**Minimum optical phonon frequency, maximum zone-centre phonon frequency without LO shift and density of crystals of space group P4/mmm**

Here we report the minimum optical phonon frequency, maximum zone-centre phonon frequency without LO shift and density for 18 crystals of space group P4/mmm, all calculated with SevenNet-l3i5 using SevenNet 0.13.0.

| crystal | min. optical phonon at Γ (cm⁻¹) | max. phonon at Γ, no LO shift (cm⁻¹) | density (g/cm³) |
|---|---|---|---|
| Al2PtRh | 64.75 | 382 | 10.3 |
| Hf2NbPb3O9 | -91.25 | 638 | 9.5 |
| TiMnPb2O6 | -107.47 | 647 | 8.3 |
| Hf2InAgO6 | -186.81 | 759 | 8.3 |
| NbAlPb2O6 | -119.02 | 683 | 8.2 |
| Mn3Co2Ni | 38.74 | 227 | 7.8 |
| InAuSe | -29.62 | 119 | 7.2 |
| Ba2HfVO6 | -174.76 | 673 | 7.1 |
| SrHfTi2O6 | -235.78 | 881 | 6.5 |
| MnCrSe2 | 62.58 | 175 | 5.8 |
| Mg3Ag2P2Te | -103.60 | 265 | 5.0 |
| ZrSiGe2O6 | -417.02 | 892 | 4.9 |
| Na2Sn2O5 | 16.95 | 721 | 4.7 |
| VAl | 236.30 | 307 | 4.5 |
| Mg2ZrSnO6 | -293.66 | 839 | 4.3 |
| K2TaNbS6 | -94.22 | 390 | 3.9 |
| BaAl4Si3 | 39.34 | 309 | 3.2 |
| MgAlHC | -585.91 | 858 | 2.8 |

At 10.3 g/cm³, the density of Al2PtRh is the highest in the table. MgAlHC sits at the other end with 2.8 g/cm³. The density varies without any clear dependence on the maximum zone-centre phonon frequency without LO shift. Averaged over the 3 crystals that contain lead, the density comes to 8.7 g/cm³. The other crystals give a mean of 5.8 g/cm³. A negative value in the phonon table marks an imaginary frequency, and an imaginary frequency shows that the structure is not stable in this form. Whether all of these crystals can be made lies outside what these calculations show. Some are known only on paper.